### A table of band gap and effective electron mass for crystals that contain sodium

Here we have calculated the band gap and effective electron mass for 10 crystals that contain sodium, using PBE as the method and CP2K as the program, and collected the results in a table. The structures used here were not relaxed with the same method but had been relaxed beforehand with PBEsol. The mean atomic mass in the table is not a result of the calculations. It follows directly from the chemical formula.

```
crystal       structure  band gap (eV)  mean atomic mass (u)  electron mass (mₑ)
NaLi7F8           Fm-3m          8.541                  14.0                 0.8
NaLi2F3            P2/m          7.631                  15.6                 0.7
NaBr          rock salt          4.186                  51.4                 0.3
KNaHf4Bi2O12       Pmm2          3.482                  69.3                 0.5
NaLuHf2O6          Pmm2          3.206                  65.1                 0.4
Na2TeO3             P-3          3.187                  36.9                 1.1
NaLiTa2O6          Pmm2          2.240                  48.8                 0.5
Na2TaNbO6        P4/mmm          1.667                  41.6                 0.4
NaAuRe2O8           I-4          1.287                  60.0                 0.7
NaSr2ClO6         Fm-3m          1.095                  33.0                 0.5
```

Of all the crystals listed, NaLi7F8 has the largest band gap (8.541 eV) and NaSr2ClO6 the smallest (1.095 eV). If we compare the band gap with the mean atomic mass, no clear pattern appears in these data. It can also help to split the table into groups. The 7 crystals that contain oxygen have a mean band gap of 2.309 eV, while the rest have a mean of 6.786 eV. A similar band gap does not guarantee a similar mean atomic mass, as NaLuHf2O6 and Na2TeO3 show. With 3.206 eV and 3.187 eV, their band gap hardly differs, but the mean atomic mass is 65.1 u and 36.9 u respectively. We should add that calculations alone do not show whether all of these crystals can be made. Several of them are so far purely theoretical.